# Surface energy and mean nearest-neighbour distance for films with (010) faces that contain tungsten: calculated values

We computed surface energy and mean nearest-neighbour distance with EAM in LAMMPS for 11 films with (010) faces that contain tungsten, and the table gives the results.

| crystal | crystal structure | film | surface energy (J/m²) | mean nearest-neighbour distance (Å) |
|---|---|---|---|---|
| TiW2(010) | Cmmm | 6.7 Å | 1.84 | 2.73 |
| Ta2W(010) | Fmmm | 11.5 Å | 2.16 | 2.77 |
| TiW3(010) | Cmmm | 6.7 Å | 2.23 | 2.74 |
| TaW(010) | Imma | 4.6 Å | 2.23 | 2.74 |
| TaWMo(010) | Fmm2 | 9.1 Å | 2.25 | 2.74 |
| TiW4(010) | Fmmm | 6.7 Å | 2.30 | 2.74 |
| W2Mo3(010) | Fmmm | 4.4 Å | 2.31 | 2.69 |
| WMo2(010) | C2/m | 8.9 Å | 2.32 | 2.71 |
| TiW7(010) | Cmmm | 8.9 Å | 2.40 | 2.73 |
| W3Mo(010) | Immm | 6.7 Å | 2.46 | 2.72 |
| W4Mo(010) | Fmmm | 4.5 Å | 2.48 | 2.70 |

Of all entries, Ta2W(010) has the largest mean nearest-neighbour distance, at 2.77 Å, and W2Mo3(010) the smallest, at 2.69 Å. There is a clear tendency in the table for a larger mean nearest-neighbour distance to come with a lower surface energy. The tendency does not hold for TaWMo(010) and TiW2(010). The mean nearest-neighbour distance is 2.74 Å for TaWMo(010) and 2.73 Å for TiW2(010), while the surface energy is 2.25 J/m² and 1.84 J/m² respectively, so the surface energy of TaWMo(010) is higher.